**Computed values of effective electron mass and formation energy for crystals that contain yttrium**

The following table gives the calculated effective electron mass and formation energy of 16 crystals that contain yttrium. The calculations were carried out with LDA in VASP.

| crystal | electron mass (mₑ) | formation energy (eV/atom) |
|---|---|---|
| YAlGa2As4 (Pm) | 0.08 | -0.4072 |
| YZn3As2P (P-6m2) | 0.08 | -0.2948 |
| YInN2 (R-3m) | 0.20 | -1.0796 |
| YAlN2 (P3m1) | 0.26 | -1.5341 |
| YBiCl2O2 (P4mm) | 0.28 | -2.5255 |
| Y2Sc6AlInN10 (P1) | 0.28 | -1.8892 |
| Y2Sc4InN7 (Cm) | 0.32 | -1.8767 |
| Y2Sc2InN5 (C2/m) | 0.34 | -1.7271 |
| Y2AlGa2InN6 (P1) | 0.38 | -1.1660 |
| Y2AlInO6 (R3) | 0.42 | -3.2582 |
| YAl3O6 (R3) | 0.46 | -3.5451 |
| LuYO3 (R-3c) | 0.48 | -3.8937 |
| LaYH6O6 (P-6) | 0.55 | -2.2641 |
| LaYCu2O4 (P2/m) | 0.63 | -2.6053 |
| YBiCl2O2 (Pmm2) | 0.71 | -2.5264 |
| YBiCl2O2 (P2_1/m) | 0.77 | -2.5304 |

The formation energy and the effective electron mass are broadly related in the opposite sense, a higher formation energy usually going with a smaller effective electron mass. The tendency does not hold for YBiCl2O2 (Pmm2) and YAl3O6. Here YBiCl2O2 (Pmm2) has the higher formation energy (-2.5264 eV/atom, against -3.5451 eV/atom for YAl3O6), but its effective electron mass, 0.71 mₑ, is larger than the 0.46 mₑ found for YAl3O6. The 8 crystals that contain oxygen have a mean formation energy of -2.8936 eV/atom, while the mean for the remaining crystals is -1.2468 eV/atom.